The 14 films with (100) faces considered here were each calculated with WC, using SIESTA 5.4.2, and their electron affinity, band gap and ionisation energy are collected in the table.

| crystal | crystal structure | film | electron affinity (eV) | band gap (eV) | ionisation energy (eV) |
|---|---|---|---|---|---|
| LaVO4(100) | I4_1/amd | 11.3 Å | 4.094 | 2.832 | 6.93 |
| K2HBrO(100) | P2_1/m | 12.6 Å | 0.558 | 3.718 | 4.28 |
| Mg3ZnSn2O6(100) | – | 13 Å, Sn at the surface | 3.094 | 1.695 | 4.79 |
| NaZnSb(100) | P4/nmm | 8.8 Å | 2.937 | 0.288 | 3.23 |
| Zn3Hg3H2F10(100) | – | 10 Å, H at the surface | 4.973 | 0.633 | 5.61 |
| KAuS(100) | Cmcm | 9.4 Å | 2.195 | 1.988 | 4.18 |
| GaIn2P3(100) | I-4m2 | 4.0 Å | 3.704 | 1.531 | 5.23 |
| LiCuO2(100) | C2/m | 5.0 Å | 5.838 | 0.246 | 6.08 |
| Mg3ZnCd2O6(100) | – | 13 Å, Cd at the surface | 4.267 | 0.542 | 4.81 |
| AlGaInN3(100) | – | 10 Å, Ga at the surface | 4.483 | 1.099 | 5.58 |
| Zn3Hg3Cl2F10(100) | – | 10 Å, Cl at the surface | 5.906 | 0.620 | 6.53 |
| ScAlInN3(100) | – | 10 Å, Sc at the surface | 1.476 | 1.637 | 3.11 |
| Si3Sn(100) | Pmn2_1 | 6.0 Å, H-capped | 3.393 | 1.378 | 4.77 |
| GeSnO4(100) | Cmmm | 6.5 Å | 7.189 | 0.839 | 8.03 |

In the majority of cases, the crystals of larger electron affinity are also those of higher ionisation energy. One departure from the trend concerns Zn3Hg3H2F10(100) and LaVO4(100). With 4.973 eV against 4.094 eV, Zn3Hg3H2F10(100) has the larger electron affinity, but its ionisation energy (5.61 eV) is lower than that of LaVO4(100) (6.93 eV).